# Calculated density of states near the Fermi level and formation energy of crystals of space group P3m1

We calculate the density of states near the Fermi level and formation energy of 11 crystals of space group P3m1. We use rev-vdW-DF2 and run the calculations in Quantum ESPRESSO. The table below shows the results. Mean atomic mass is a property of the formula. It is not an output of the calculations.

```
crystal,mean atomic mass (u),DOS within 0.2 eV of the Fermi level (states/eV per atom),formation energy (eV/atom)
Ti3Se5S,63.4,0.280,-1.238
NbMoSe3S,76.3,0.462,-0.864
TaMoSe3S,91.0,0.442,-0.826
HfNbTe3S,114.4,0.626,-0.759
TaPtSnS6,76.3,0.240,-0.692
Pt2Te2SeS,126.1,0.305,-0.346
AlAgSb2Se5,85.9,0.168,-0.338
Ge2BiSbSe5,96.8,0.123,-0.254
GaInSbI,108.3,0.367,-0.125
CdSiGe2Te5,102.6,0.601,-0.042
Nb2Si3Sn2C3,54.4,0.665,0.411
```

Compare the mean atomic mass with the formation energy. No clear trend links them in this set.